Results for point defects in crystals that contain rhenium: calculated defect formation energy and outward shift of the neighbours

The 13 point defects in crystals that contain rhenium considered here were each calculated with PBEsol, using the unnamed code, and their defect formation energy and outward shift of the neighbours are collected in the table.

```
crystal     crystal structure                                                defect  defect formation energy (eV)  mean outward shift of neighbours (Å)
Re3MoO12               P4/mmm             O vacancy (site 4 of 4), cell of 31 atoms                           3.8                                  0.10
La2ReO5                  P4/n             O vacancy (site 3 of 4), cell of 31 atoms                           5.0                                  0.18
MgHfFe2Re2                 Pm            Fe vacancy (site 1 of 3), cell of 35 atoms                           2.4                                 -0.03
HfRe2                P6_3/mmc     Hf-on-Re antisite (site 2 of 2), cell of 36 atoms                           1.7                                  0.05
ReMoTe2S2                Imm2  Te vacancy (next to 1 Mo and 2 Re), cell of 23 atoms                           2.4                                  0.04
ReW2MoS8                    –              S-on-W antisite, sheet, cell of 36 atoms                           3.9                                  0.04
Re                        hcp                          Re vacancy, cell of 47 atoms                           3.7                                 -0.03
ZrReSi                  P-62m                          Re vacancy, cell of 26 atoms                           2.4                                 -0.02
Re3MoTe4S4                R3m                    S-on-Re antisite, cell of 48 atoms                           2.8                                 -0.21
HfReSi                  P-62m                   Hf-on-Re antisite, cell of 27 atoms                           1.4                                  0.06
Nb3ReSe8                    –     Se vacancy (site 2 of 4), sheet, cell of 35 atoms                           2.6                                 -0.06
Re3SnTe4S4                R3m            S vacancy (next to 2 Re), cell of 23 atoms                           2.6                                  0.05
ZrRe2                P6_3/mmc                          Zr vacancy, cell of 35 atoms                           3.6                                 -0.04
```

Of all entries, the O vacancy in La2ReO5 has the largest outward shift of the neighbours and the S-on-Re antisite in Re3MoTe4S4 the smallest outward shift of the neighbours, at 0.18 Å and -0.21 Å respectively. The data do not indicate a systematic dependence of the outward shift of the neighbours on the defect formation energy.

The defects are neutral, and their energies refer to atoms exchanged with the pure elements.